The table below lists the bulk modulus and elastic constant C11 of 7 crystals that contain tin, as calculated with SevenNet-0 in SevenNet.

| crystal | structure | bulk modulus (GPa) | C11 (GPa) |
|---|---|---|---|
| HfSi2SnO8 | I-4 | 211 | 400 |
| ZrSiGeSnO8 | I-4m2 | 187 | 324 |
| HfSnCO | R3m | 65 | 178 |
| ZnCdSn2O4 | P4/mmm | 119 | 174 |
| Sr6SnPbO2 | Fm-3m | 43 | 66 |
| Mg6ZnSn | P4/mmm | 40 | 55 |
| ZrSn3TeS7 | R3m | 29 | 51 |

Among these crystals, HfSi2SnO8 has the highest elastic constant C11 and ZrSn3TeS7 the lowest. In most cases, the crystals whose elastic constant C11 is higher are also those whose bulk modulus is higher. The tendency does not hold in every case. Compare HfSnCO and ZnCdSn2O4: the former has the higher elastic constant C11 (178 GPa against 174 GPa), but its bulk modulus is lower (65 GPa against 119 GPa).